This memo covers 12 crystals of three elements. Their Debye temperature and minimum optical phonon frequency come from MACE-MPA-0 calculations run in MACE 0.3.16 and are given in the table that follows.

```
crystal,structure,elastic Debye temperature (K),min. optical phonon at Γ (cm⁻¹)
Y3InO,Pm-3m,328,113
Sr3GeTe,P3m1,166,51
Ge5Sn3C2,Imm2,229,33
ThCr2Ge2,I4/mmm,227,57
Ag4TeSe5,I4/m,186,50
Ta3VN5,Cm,445,68
TaW5Mo2,Pm,375,88
TlCuSe2,P-4m2,145,36
Mn4Bi3As,P-6m2,208,53
NbMo2N3,P-3m1,697,73
Hf3WO8,C2/m,417,80
LaYSe3,P3m1,169,57
```

The table shows a positive tendency between Debye temperature and minimum optical phonon frequency. A higher Debye temperature mostly comes with a higher minimum optical phonon frequency. Ge5Sn3C2 and LaYSe3 go against this tendency. The Debye temperature of Ge5Sn3C2 (229 K) is higher than that of LaYSe3 (169 K), yet its minimum optical phonon frequency (33 cm⁻¹) is lower than the minimum optical phonon frequency of LaYSe3 (57 cm⁻¹).

The highest Debye temperature in the table belongs to NbMo2N3, and the lowest Debye temperature belongs to TlCuSe2. The mean Debye temperature is 167 K among the 3 crystals that contain selenium and 344 K among those that do not.